We ran PET-MAD-S 1.6 calculations in UPET for 14 crystals of space group R3m, and the table gives their density, shear modulus and elastic constant C13. The mean atomic mass needs no calculation, since the formula already fixes it.

```
crystal     density (g/cm³)  mean atomic mass (u)  shear modulus (GPa)  C13 (GPa)
WMoB4                 9.788                  53.8                  189        140
InTlPN                7.152                  91.0                   31         52
Zn2Cd2HgS5            5.149                  71.6                   20         45
Al5AsP4               2.641                  33.4                   46         37
Si5Sn3                4.060                  62.1                   35         34
SiGeSn2               4.981                  84.5                   23         33
Si2Ge7Sn              4.830                  68.3                   37         32
MgZnSe2               4.198                  61.9                   22         32
AlGaSbP               4.229                  62.4                   33         32
BePbAs2               6.396                  91.5                   34         30
In5Sb3As2             5.608                 108.9                   21         29
NaAlSeS               2.613                  40.3                   11         15
Hg2PBr                7.134                 128.0                   11         12
Cd2PI                 5.004                  95.7                   11         10
```

For the elastic constant C13, the two ends of the table are Cd2PI at 10 GPa and WMoB4 at 140 GPa. Crystals with a higher shear modulus mostly have a higher elastic constant C13 as well. An exception appears with BePbAs2 (shear modulus 34 GPa, elastic constant C13 30 GPa) and Zn2Cd2HgS5 (shear modulus 20 GPa, elastic constant C13 45 GPa): the crystal with the higher shear modulus, BePbAs2, has the lower elastic constant C13.